## Table of outward shift of the neighbours and maximum gap near the Fermi level: barium vacancies

The table below lists the outward shift of the neighbours and maximum gap near the Fermi level of 6 barium vacancies, all calculated with PBE in GPAW 26.7.0.

```
crystal     crystal structure                        defect  mean outward shift of neighbours (Å)  max. gap near the Fermi level (eV)
BaS2                     C2/c  Ba vacancy, cell of 23 atoms                                 0.052                                 1.4
BaAg2SnSe4               I222  Ba vacancy, cell of 31 atoms                                 0.068                                 0.3
BaCl2                fluorite  Ba vacancy, cell of 23 atoms                                 0.091                                 5.4
BaTe                rock salt  Ba vacancy, cell of 31 atoms                                 0.097                                 1.7
BaO                 rock salt  Ba vacancy, cell of 31 atoms                                 0.256                                 2.5
BaClF                  P4/nmm  Ba vacancy, cell of 23 atoms                                 0.259                                 6.0
```

There is a general trend in the table for the maximum gap near the Fermi level to be larger where the outward shift of the neighbours is larger. One exception is the Ba vacancy in BaAg2SnSe4. Its outward shift of the neighbours is larger than that of the Ba vacancy in BaS2 (0.068 Å against 0.052 Å), yet its maximum gap near the Fermi level is smaller (0.3 eV against 1.4 eV).